Distance to the site's neighbours, substitution energy and change in volume per atom for a set of point defects in crystals that contain phosphorus

For 10 point defects in crystals that contain phosphorus, the table gives the distance to the site's neighbours, substitution energy and change in volume per atom as obtained from PET-OMAD-S calculations carried out with UPET.

```
crystal	crystal structure	defect	mean distance to neighbours (Å)	substitution energy (eV)	change in volume (%)
AlGa5P6	C222	C-doped, cell of 24 atoms	2.03	2.615	-3.89
In3AsP2	P-3m1	C-doped, cell of 24 atoms	2.46	3.388	-2.42
InP	wurtzite	Hg-doped, cell of 48 atoms	2.52	1.022	-0.19
CdGeP2	I-42d	Mg-doped, cell of 32 atoms	2.52	-0.798	-0.14
AlIn4Sb2P3	R3m	Sn-doped, cell of 30 atoms	2.65	1.080	0.18
GaP	R3m	Cd-doped, +1.6% biaxial strain in the (111) plane, cell of 32 atoms	2.52	1.128	0.60
Al2In4PN5	Cm	Ge-doped, cell of 24 atoms	1.96	2.401	1.02
Ga2In2AsP3	R3m	Se-doped, cell of 32 atoms	2.64	-0.283	1.40
Ca3Ag3BiP2	P-6	Se-doped, cell of 27 atoms	3.01	-0.593	1.73
Al2Ga2AsPN2	P2	Sb-doped, cell of 32 atoms	2.52	1.848	2.44
```

The highest substitution energy in the table belongs to C-doped In3AsP2 (3.388 eV), the lowest to Mg-doped CdGeP2 (-0.798 eV). If the crystals are compared in pairs, the one with the higher substitution energy mostly has the smaller distance to the site's neighbours. An exception is found in Sn-doped AlIn4Sb2P3 and Mg-doped CdGeP2, where the crystal with the higher substitution energy, Sn-doped AlIn4Sb2P3 (1.080 eV against -0.798 eV), has the larger distance to the site's neighbours, 2.65 Å against 2.52 Å. The mean substitution energy is 1.986 eV for the 4 crystals that contain aluminium and 0.644 eV for all other crystals in the table. The defects considered here are neutral, and their energies refer to atoms exchanged with the pure elements.